For 12 crystals that contain mercury, the table gives the band gap and formation energy as we calculate them with r2SCAN, using VASP 6.6.1. The mean atomic mass does not come from the calculations: it follows from the formula.

| crystal | structure | band gap (eV) | mean atomic mass (u) | formation energy (eV/atom) |
|---|---|---|---|---|
| ZnHgSe2 | Cm | 0.4 | 105.98 | -0.5172 |
| HgPb2TeO6 | Fm-3m | 0.7 | 83.86 | -1.0022 |
| Hg5PbSe3S3 | Cm | 0.2 | 128.60 | -0.2426 |
| Cs2Y2Hg2SeS5 | Amm2 | 2.3 | 90.34 | -1.5057 |
| Hg3SnTe2Se2 | Pmmm | 0.0 | 141.70 | -0.1602 |
| HgPt2Te3 | P-3m1 | 0.0 | 162.26 | -0.4084 |
| NaHgF2 | R-3m | 0.0 | 65.39 | -1.9389 |
| Cu2HgSiSe2S2 | Fmm2 | 0.5 | 72.23 | -0.4219 |
| ZnCd3HgSe5 | Cc | 0.7 | 99.81 | -0.6615 |
| MgHg2O3 | P3m1 | 0.0 | 78.91 | -1.0737 |
| HgGeS | P3m1 | 1.2 | 101.76 | -0.1360 |
| Zn4Be2Cd3Hg3S12 | Cm | 1.2 | 66.80 | -0.7049 |

NaHgF2 gives the lowest formation energy we find in this table, -1.9389 eV/atom, while HgGeS gives the highest formation energy, -0.1360 eV/atom. We see formation energy and mean atomic mass move together in most rows: a crystal with a higher formation energy usually has a higher mean atomic mass. Cu2HgSiSe2S2 and Cs2Y2Hg2SeS5 go against this tendency: Cu2HgSiSe2S2 has the higher formation energy (-0.4219 eV/atom against -1.5057 eV/atom), yet its mean atomic mass is lower, 72.23 u against 90.34 u. A second exception involves HgGeS and HgPt2Te3: HgGeS has the higher formation energy (-0.1360 eV/atom against -0.4084 eV/atom), yet its mean atomic mass is lower than that of HgPt2Te3 (101.76 u against 162.26 u).